The following table gives calculated lattice parameter a, density and bulk modulus for 7 crystals of space group P-4m2 that contain arsenic. The calculations used LDA and were carried out in SIESTA. Unlike the other columns, the mean atomic mass needs no calculation, since the formula alone determines it.

| crystal | a (Å) | density (g/cm³) | bulk modulus (GPa) | mean atomic mass (u) |
|---|---|---|---|---|
| B2AsN | 2.96 | 4.93 | 212 | 28 |
| B2AsP | 3.28 | 4.23 | 154 | 32 |
| Al2AsP | 3.93 | 3.11 | 80 | 40 |
| B2SbAs | 3.53 | 5.79 | 118 | 55 |
| Ga2AsP | 3.91 | 4.81 | 79 | 61 |
| GaInAs2 | 4.14 | 5.52 | 65 | 84 |
| In2AsP | 4.22 | 5.27 | 65 | 84 |

Sorting by bulk modulus and by mean atomic mass gives broadly opposite orders, since crystals with a higher bulk modulus tend to have a lower mean atomic mass. When B2SbAs and Al2AsP are compared, the tendency is reversed: B2SbAs has the higher bulk modulus, 118 GPa against 80 GPa, yet its mean atomic mass is higher, 55 u against 40 u.

For B2AsP 154 GPa, Al2AsP 80 GPa, Ga2AsP 79 GPa, In2AsP 65 GPa, where only one element changes down a group of the periodic table, the bulk modulus decreases throughout. Splitting the table by whether the crystals contain boron gives a mean bulk modulus of 161 GPa for those 3 crystals and 72 GPa for the rest.